Density of states near the Fermi level and Fermi velocity of crystals that contain carbon

Below you'll find density of states near the Fermi level and Fermi velocity of 8 crystals that contain carbon, as calculated with AM05 in VASP 6.6.1.

```
crystal,structure,DOS within 0.2 eV of the Fermi level (states/eV per atom),mean Fermi velocity (×10⁵ m/s)
TiCrCN,R3m,0.77,2.0
CoNiC2,P4/mmm,0.73,3.9
MoC,zinc blende,0.59,3.9
TaVC2,P4/mmm,0.49,5.3
ZrVC2,R-3m,0.43,4.1
Ti2AlC,R-3m,0.38,3.9
TiWCN,R3m,0.34,6.3
HfNbC2,P4/mmm,0.29,7.1
```

The highest Fermi velocity in the table belongs to HfNbC2 at 7.1 ×10⁵ m/s, and the lowest to TiCrCN at 2.0 ×10⁵ m/s. Mostly, the crystals with a higher density of states near the Fermi level show a lower Fermi velocity. An exception shows up with TaVC2, whose density of states near the Fermi level of 0.49 states/eV per atom is higher than that of Ti2AlC (0.38 states/eV per atom). Its Fermi velocity, 5.3 ×10⁵ m/s, is nonetheless higher than the 3.9 ×10⁵ m/s of Ti2AlC.